The table lists the formation energy and volume per atom of 14 crystals that contain titanium, calculated with TM in VASP. The column of mean atomic mass is derived from the chemical formula alone.

| crystal | formation energy (eV/atom) | mean atomic mass (u) | volume per atom (Å³) |
|---|---|---|---|
| TiNbN2 (Pmm2) | -1.3764 | 42.20 | 10.28 |
| TiTa3C4 (Pm-3m) | -0.8147 | 79.85 | 10.81 |
| Ti3C2 (R-3m) | -0.8239 | 33.52 | 11.96 |
| Ti7VC4 (R3m) | -0.6902 | 36.17 | 12.91 |
| TiNi (Pmma) | -0.3524 | 53.28 | 13.17 |
| TiNbSi4 (Amm2) | -0.6565 | 42.19 | 14.22 |
| TiSiGe (F222) | -0.6457 | 49.53 | 14.58 |
| TiSi (NiAs type) | -0.6433 | 37.98 | 14.64 |
| TiZn (CsCl type) | -0.2220 | 56.62 | 15.04 |
| ZrTiSi4 (Amm2) | -0.7643 | 41.91 | 15.11 |
| TiAl (Pmma) | -0.3794 | 37.42 | 15.86 |
| Ti4Al3 (P6/mmm) | -0.3769 | 38.92 | 16.04 |
| TiTaSi (P4/nmm) | -0.5895 | 85.63 | 16.36 |
| BaTiGaIr (F-43m) | 0.1320 | 111.78 | 18.97 |

At the ends of the range of the formation energy stand BaTiGaIr (0.1320 eV/atom) and TiNbN2 (-1.3764 eV/atom). The formation energy and the volume per atom tend to rise together, with a higher formation energy usually accompanied by a larger volume per atom.

The tendency does not hold for TiNi compared with ZrTiSi4. With formation energy values of -0.3524 eV/atom and -0.7643 eV/atom, their volumes per atom are 13.17 Å³ and 15.11 Å³, so the volume per atom of TiNi is smaller. Likewise, the tendency is not followed by TiZn and TiTaSi. A higher formation energy is found for TiZn than for TiTaSi (-0.2220 eV/atom and -0.5895 eV/atom, respectively), while the volume per atom of TiZn, at 15.04 Å³, is smaller than that of TiTaSi, at 16.36 Å³.